Tabulated density and band gap of crystals that contain fluorine

The following table contains calculated values of the density and band gap for 10 crystals that contain fluorine. The calculations were performed in VASP with PBEsol. The mean atomic mass is not a calculated result. It follows directly from the chemical formula.

\begin{tabular}{lrrrr}
\hline
crystal & structure & density (g/cm³) & mean atomic mass (u) & band gap (eV) \\
\hline
Sr2Ti2Bi2OF2 & I4/mmm & 6.908 & 82.5 & 0.00 \\
Rb4Cl3F & Pm-3m & 2.970 & 58.4 & 4.53 \\
RbAgF3 & cubic perovskite & 5.111 & 50.1 & 0.00 \\
InHF2 & P4/mmm & 3.909 & 38.5 & 0.88 \\
CuSnF6 & R-3 & 4.576 & 37.0 & 0.00 \\
RbKZrF6 & P-3m1 & 3.686 & 36.6 & 6.85 \\
YHF2 & P4/mmm & 2.685 & 32.0 & 3.90 \\
Na2LiInF6 & Fm-3m & 3.593 & 28.2 & 4.97 \\
Ca4ClF7 & P-43m & 3.083 & 27.4 & 5.65 \\
Li3AgF4 & R-3m & 4.527 & 25.6 & 2.16 \\
\hline
\end{tabular}

- Of the crystals in the table, Sr2Ti2Bi2OF2 has the highest density, at 6.908 g/cm³, and YHF2 has the lowest, at 2.685 g/cm³.
- As a rule, though not without exceptions, the crystals with the larger band gap are those with the lower density.
- The tendency is not followed by RbKZrF6 and YHF2. Here RbKZrF6 has the larger band gap, 6.85 eV compared with 3.90 eV, while its density of 3.686 g/cm³ is higher than the value of 2.685 g/cm³ for YHF2.

It should be kept in mind that these calculations do not show whether every crystal listed can be made. Some are known only on paper.